### Results for crystals of space group P3m1 that contain nitrogen, elastic constant C11, elastic constant C44, formation energy and band gap

I calculated the elastic constant C11, elastic constant C44, formation energy and band gap of 9 crystals of space group P3m1 that contain nitrogen with LDA in CP2K 2026.2. The results are in the table.

| crystal | C11 (GPa) | C44 (GPa) | formation energy (eV/atom) | band gap (eV) |
|---|---|---|---|---|
| In3AsPN | 114.15 | 26.22 | −0.0291 | 0.0 |
| YGaN2 | 200.40 | 31.55 | −1.1589 | 1.0 |
| AlGa2As2N | 142.34 | 41.10 | −0.3496 | 0.0 |
| InBAsN | 235.65 | 44.10 | −0.2102 | 0.0 |
| MgGeN2 | 266.90 | 59.99 | −0.6625 | 0.4 |
| GaInN2 | 262.04 | 62.42 | −0.4293 | 0.4 |
| MgSiN2 | 310.01 | 63.84 | −1.1222 | 1.8 |
| AlGaInN3 | 307.65 | 71.23 | −0.8319 | 0.9 |
| B2AsN | 369.05 | 132.19 | −0.0598 | 0.0 |

As a tendency, a higher elastic constant C44 goes with a higher elastic constant C11. An exception is AlGa2As2N: its elastic constant C44 is higher than that of YGaN2 (41.10 GPa against 31.55 GPa), yet its elastic constant C11 is lower (142.34 GPa against 200.40 GPa). Of the crystals in the table, B2AsN has the highest elastic constant C11, 369.05 GPa, and In3AsPN the lowest elastic constant C11, 114.15 GPa.

These results say nothing about whether every crystal here can be made, and some exist only on paper.